### A table of lattice parameter a, elastic constant C11, elastic constant C12 and minimum optical phonon frequency for crystals with the fluorite structure

The table below gives the lattice parameter a, elastic constant C11, elastic constant C12 and minimum optical phonon frequency for 9 crystals with the fluorite structure. All numbers come from PET-OMat-S calculations run in UPET 0.3.1.

| crystal | a (Å) | C11 (GPa) | C12 (GPa) | min. optical phonon at Γ (cm⁻¹) |
|---|---|---|---|---|
| LuH2 | 5.015 | 137 | 64.4 | 979.94 |
| PdSi2 | 5.802 | 145 | 139.1 | 235.77 |
| RuGe2 | 5.942 | 149 | 109.8 | 152.00 |
| NiGe2 | 5.726 | 156 | 83.6 | 172.93 |
| NiAs2 | 5.884 | 181 | 89.0 | 153.69 |
| NiMo2 | 5.740 | 213 | 208.3 | 162.54 |
| CuW2 | 5.821 | 230 | 205.1 | 113.90 |
| CeO2 | 5.463 | 335 | 93.4 | 261.74 |
| HfO2 | 5.071 | 559 | 91.2 | 235.14 |

When the lattice parameter a is larger, the minimum optical phonon frequency is usually lower. The trend does not hold for PdSi2 and NiGe2. PdSi2 has a lattice parameter a of 5.802 Å, while NiGe2 has 5.726 Å. However, PdSi2 has a minimum optical phonon frequency of 235.77 cm⁻¹, which is higher than the 172.93 cm⁻¹ of NiGe2. The lattice parameter a ranges from 5.015 Å for LuH2 to 5.942 Å for RuGe2.